**Computed ionisation energy and net spin moment per atom for a set of single layers**

The 8 single layers considered here were each calculated with PBEsol, using GPAW 26.7.0, and their ionisation energy and net spin moment per atom are collected in the table. All structures were first relaxed using PBE, and the present calculations were performed on these relaxed structures.

| crystal | ionisation energy (eV) | net moment per atom (μB) |
|---|---|---|
| ScFeCl6 | 7.428 | 0.62 |
| FeCl3 | 7.170 | 1.25 |
| MnPO3 | 6.674 | 1.00 |
| VBiBr6 | 5.516 | 0.25 |
| Cu2ReBr6 | 5.258 | 0.33 |
| MnBiSbSe4 | 5.051 | 0.71 |
| MnBi2Te4 | 4.828 | 0.71 |
| MnBiSbTe4 | 4.648 | 0.71 |

No consistent tendency in the net spin moment per atom can be read from the ionisation energy for this set of crystals. Among the crystals in the table, FeCl3 has the largest net spin moment per atom, at 1.25 μB, and VBiBr6 has the smallest net spin moment per atom, at 0.25 μB.